For 6 films that contain antimony, the table reports the density of states near the Fermi level and work function. All entries come from rSCAN calculations that we run in GPAW. A preceding relaxation with PBEsol provides the crystal structures used here.

| crystal | film | DOS within 0.2 eV of the Fermi level (states/eV per atom) | work function (eV) |
|---|---|---|---|
| In5Bi3Sb2(100) | 12 Å, Sb at the surface | 0.387 | 4.36 |
| Ga4Au3Sb2(111) | 10 Å, Sb at the surface | 0.317 | 4.34 |
| Ga5Bi2Sb3(100) | 14 Å, Bi at the surface | 0.414 | 4.28 |
| TiGeSb(100) | 7 Å, Sb at the surface | 0.676 | 4.32 |
| Ti2Ge2BiSb(100) | 7 Å, Bi at the surface | 0.703 | 4.20 |
| GaSb(100) | 14 Å, Sb at the surface | 0.400 | 4.43 |

The highest density of states near the Fermi level belongs to Ti2Ge2BiSb(100) (0.703 states/eV per atom) and the lowest density of states near the Fermi level to Ga4Au3Sb2(111) (0.317 states/eV per atom). A higher density of states near the Fermi level mostly goes with a smaller work function in this set. GaSb(100) and Ga4Au3Sb2(111) illustrate a departure: the density of states near the Fermi level is 0.400 states/eV per atom for GaSb(100) and 0.317 states/eV per atom for Ga4Au3Sb2(111), but the work function of GaSb(100) (4.43 eV) is larger than that of Ga4Au3Sb2(111) (4.34 eV).